Calculations with r2SCAN+D4 in the unnamed code yielded the density and mean nearest-neighbour distance of 11 crystals that contain indium, which are listed below.

| crystal | structure | density (g/cm³) | mean nearest-neighbour distance (Å) |
|---|---|---|---|
| Ga5InN6 | P3m1 | 6.4 | 1.951 |
| In4Sb3As | P-43m | 5.6 | 2.734 |
| InCuSe2 | I-42d | 5.8 | 2.462 |
| InAgSe2 | I-42d | 5.7 | 2.611 |
| In2PN | Pmn2_1 | 5.7 | 2.259 |
| GaInCdO4 | Imma | 6.8 | 2.050 |
| AlIn3N4 | Cm | 6.3 | 2.016 |
| InSb | zinc blende | 5.6 | 2.827 |
| InSe | C2/m | 5.9 | 2.680 |
| InCuBr4 | P2/m | 5.1 | 2.661 |
| In4TeSe2S | Pm | 5.2 | 2.631 |

In general, a higher density is accompanied by a smaller mean nearest-neighbour distance. Not all crystals follow this pattern. The density is higher for InSb (5.6 g/cm³) than for InCuBr4 (5.1 g/cm³), whereas the mean nearest-neighbour distance of InSb (2.827 Å) is larger than that of InCuBr4 (2.661 Å).